**Table: substitution energy, distance to the site's neighbours and change in volume per atom for point defects in crystals that contain magnesium**

I calculated the substitution energy, distance to the site's neighbours and change in volume per atom of 8 point defects in crystals that contain magnesium with SevenNet-0+D3(BJ) in SevenNet. The results are in the table.

\begin{tabular}{lrrrrr}
\hline
crystal & crystal structure & defect & substitution energy (eV) & mean distance to neighbours (Å) & change in volume (\%) \\
\hline
K2BaMgP2O8 & P-3m1 & Bi-doped, cell of 42 atoms & 8.5 & 1.995 & 5.1 \\
Mg7ZnS8 & Cmmm & Ag-doped, cell of 48 atoms & 3.2 & 2.661 & 0.9 \\
Mg5ZnO6 & Cmmm & Na-doped, cell of 48 atoms & 2.7 & 2.234 & 0.9 \\
MgZnCl4 & P-4m2 & Li-doped, cell of 24 atoms & 2.1 & 2.343 & -2.1 \\
MgSiO3 & C2/m & F-doped, cell of 30 atoms & 1.8 & 1.830 & 2.3 \\
MgCd5TeSe5 & Cm & Sb-doped, cell of 36 atoms & 1.3 & 2.790 & 0.9 \\
MgZnO2 & R-3m & F-doped, −1.5\% biaxial strain in the (0001) plane, cell of 52 atoms & 1.2 & 2.238 & 0.9 \\
Mg2Zn3O5 & C2/m & F-doped, cell of 30 atoms & 1.1 & 2.266 & 2.3 \\
\hline
\end{tabular}

Across these crystals, the substitution energy says little about the distance to the site's neighbours. Of the crystals in the table, Bi-doped K2BaMgP2O8 has the highest substitution energy, 8.5 eV, and F-doped Mg2Zn3O5 the lowest substitution energy, 1.1 eV. Each defect is neutral, and its energy is taken relative to the pure elements with which atoms are exchanged.